# Mean nearest-neighbour distance and formation energy across crystals that contain zirconium

The table below lists the mean nearest-neighbour distance and formation energy of 7 crystals that contain zirconium, calculated with PBEsol in VASP.

```
crystal     structure  mean nearest-neighbour distance (Å)  formation energy (eV/atom)
Zr2HfTiO8         I-4                                 1.97                       -3.47
ZrTi2N3        I4/mmm                                 2.09                       -1.90
ZrTa2Nb2N5     I4/mmm                                 2.19                       -1.30
Zr4CN3           Cmmm                                 2.29                       -1.74
ZrNi3Si3Ge         Pm                                 2.34                       -0.50
Zr3TiSe8        I-42m                                 2.56                       -1.04
Zr3Ta2Al          R32                                 2.99                        0.04
```

The mean nearest-neighbour distance ranges from 1.97 Å for Zr2HfTiO8 up to 2.99 Å for Zr3Ta2Al. Crystals with a larger mean nearest-neighbour distance mostly have a higher formation energy as well. Zr4CN3 does not fit this tendency. Its mean nearest-neighbour distance is larger than that of ZrTa2Nb2N5 (2.29 Å against 2.19 Å), yet its formation energy is lower (-1.74 eV/atom against -1.30 eV/atom).